Maximum gap near the Fermi level and maximum atomic spin moment for a set of point defects in crystals that contain oxygen

Each of the 9 point defects in crystals that contain oxygen below was calculated with PBEsol+U in VASP, and the table gives the resulting maximum gap near the Fermi level and maximum atomic spin moment. All structures used here come from an earlier relaxation with r2SCAN.

| crystal | crystal structure | defect | max. gap near the Fermi level (eV) | max. spin moment of an atom (μB) |
|---|---|---|---|---|
| Cu2O | Pn-3m | Cr-doped, cell of 24 atoms | 0.222 | 3.94 |
| BiVO4 | I4_1/a | Hf-doped, cell of 24 atoms | 0.897 | 0.95 |
| PbTiO3 | P4mm | V-doped, cell of 40 atoms | 2.043 | 1.00 |
| HfVO4 | Pmn2_1 | Bi-doped, cell of 24 atoms | 1.145 | 1.05 |
| GeNi2O4 | spinel | Pb-doped, cell of 28 atoms | 0.881 | 1.79 |
| HfTi2GeO8 | P3 | 12.5% N | 2.982 | 0.52 |
| ScVO4 | I4_1/a | Pb-doped, cell of 24 atoms | 2.364 | 0.16 |
| WO3 | P2_1/c | Ti-doped, cell of 32 atoms | 1.468 | 0.00 |
| LiTaO3 | R3c | Zn-doped, cell of 40 atoms | 2.981 | 0.63 |

Sorting by maximum gap near the Fermi level roughly sorts by maximum atomic spin moment as well, but in the opposite direction. Zn-doped LiTaO3 and Ti-doped WO3 go the other way. Although the maximum gap near the Fermi level of Zn-doped LiTaO3 is larger (2.981 eV versus 1.468 eV), its maximum atomic spin moment of 0.63 μB is larger than the 0.00 μB found for Ti-doped WO3.